## Calculated maximum gap near the Fermi level and defect formation energy for point defects in crystals that contain silicon

For 13 point defects in crystals that contain silicon, we calculated the maximum gap near the Fermi level and defect formation energy with PBEsol, running VASP. Here is what came out.

```
crystal    crystal structure                                                      defect  max. gap near the Fermi level (eV)  defect formation energy (eV)
Si2Ge                     Cm           Si-on-Ge antisite (site 3 of 3), cell of 36 atoms                                 0.4                           0.0
SiGe                      Cm           Ge-on-Si antisite (site 1 of 5), cell of 30 atoms                                 0.4                           0.0
Si7Ge                   C2/m           Ge-on-Si antisite (site 1 of 7), cell of 32 atoms                                 0.5                           0.0
SiGe2                   Imm2          Si-on-Ge antisite (next to 4 Ge), cell of 30 atoms                                 0.5                           0.0
TiSi3C4                 P3m1                   C vacancy (site 3 of 4), cell of 31 atoms                                 0.6                           3.3
HfSiC2                P6_3mc  Si-on-C antisite (next to 1 Hf and 3 Si), cell of 32 atoms                                 0.6                           0.7
SiSn3O8                 Cmmm                            O interstitial, cell of 25 atoms                                 1.4                           2.0
ScNbSi2O8              I-4m2                  Si vacancy (site 2 of 2), cell of 35 atoms                                 1.6                          11.4
YTaSi2O8                 I-4                   O vacancy (site 2 of 2), cell of 23 atoms                                 1.7                           5.5
Si3PbO8                   C2                            F interstitial, cell of 25 atoms                                 3.3                           0.0
HfSiO4              I4_1/amd                         Si-on-Hf antisite, cell of 36 atoms                                 3.4                           7.0
Ga2Si2O7                C2/m                            H interstitial, cell of 34 atoms                                 3.4                           1.7
SiO2                I4_1/amd                                Si vacancy, cell of 29 atoms                                 5.6                          14.2
```

Where the defect formation energy is higher, the maximum gap near the Fermi level is usually larger too. A case that breaks the pattern is the C vacancy in TiSi3C4 next to the F interstitial in Si3PbO8. Its defect formation energy is higher, 3.3 eV compared with 0.0 eV, and still its maximum gap near the Fermi level is smaller, 0.6 eV compared with 3.3 eV. The mean defect formation energy is 6.0 eV among the 7 crystals that contain oxygen and 0.7 eV among those that don't. For these defects, which are neutral, the energies assume atoms are exchanged with the pure elements.